Below are the volume per atom and density of states near the Fermi level of 19 crystals that contain phosphorus. None of these values is measured: each was calculated with r2SCAN, using VASP 6.6.1.

| crystal | structure | volume per atom (Å³) | DOS within 0.2 eV of the Fermi level (states/eV per atom) |
|---|---|---|---|
| Pt2P | antifluorite | 15.605 | 0.88 |
| NbP | rock salt | 16.226 | 0.71 |
| TaNb3P4 | C2/m | 16.313 | 0.69 |
| NbP2 | P6/mmm | 14.747 | 0.64 |
| TaNb4P5 | C2/m | 16.336 | 0.60 |
| ZrP2 | P6/mmm | 16.365 | 0.54 |
| ZnHgP | half-Heusler | 20.641 | 0.54 |
| SrZrPI | R3m | 27.622 | 0.38 |
| SnP | rock salt | 21.340 | 0.30 |
| SrSnP | P4/nmm | 28.724 | 0.26 |
| CrP2 | C2/m | 12.523 | 0.21 |
| Be2HgP2 | P-3m1 | 15.596 | 0.21 |
| Y3TlP4 | Pm-3m | 23.157 | 0.20 |
| Nb2AsP | P-6m2 | 16.928 | 0.20 |
| InPt5P | P4/mmm | 15.803 | 0.17 |
| P2SeO2 | I4/mmm | 12.645 | 0.12 |
| MgAuP | P4/nmm | 17.813 | 0.07 |
| AlIn2PN2 | I-4m2 | 16.241 | 0.06 |
| B4Sb2PN | R3m | 13.690 | 0.06 |

No clear trend links the density of states near the Fermi level to the volume per atom in these results. Averaged over the 5 crystals that contain niobium, the density of states near the Fermi level is 0.57 states/eV per atom. The remaining crystals average 0.29 states/eV per atom.